# A table of crystals of space group P4/mmm with their density and volume per atom

We calculated the density and volume per atom for 11 crystals of space group P4/mmm with PBE in VASP. The results are given in the table. The column for mean atomic mass did not come from the calculations. It was worked out from the formula.

```
crystal   mean atomic mass (u)  density (g/cm³)  volume per atom (Å³)
Pd3Bi2Br                136.19             9.22                 24.52
CdBiO4                   64.23             8.21                 12.99
DyGe3P                   82.27             6.31                 21.65
Nd3Si2I                 102.63             6.00                 28.38
La2TaO2                  98.15             5.77                 28.27
GaGeTe                   89.98             5.60                 26.68
Be2Cd2O                  51.77             5.25                 16.37
Ga2PdS2                  62.00             4.32                 23.85
Mg2Ge2N                  41.58             3.15                 21.93
BaCaBr4                  82.84             2.52                 54.51
Al3H                     20.49             2.30                 14.82
```

When the crystals were compared by volume per atom and by mean atomic mass, a larger volume per atom was mostly matched by a higher mean atomic mass. For BaCaBr4 compared with Pd3Bi2Br, the tendency was reversed. The volume per atom was 54.51 Å³ against 24.52 Å³, while the mean atomic mass was 82.84 u against 136.19 u, so BaCaBr4 had the larger volume per atom and still the lower mean atomic mass. Another departure appeared when Mg2Ge2N was compared with CdBiO4. Although Mg2Ge2N had a larger volume per atom (21.93 Å³ versus 12.99 Å³), the mean atomic mass we obtained for it, 41.58 u, was lower than that of CdBiO4, which was 64.23 u. The volume per atom was largest for BaCaBr4 and smallest for CdBiO4, with values of 54.51 Å³ and 12.99 Å³.

With PBE, calculated volumes are usually a little too large, so the densities came out slightly low.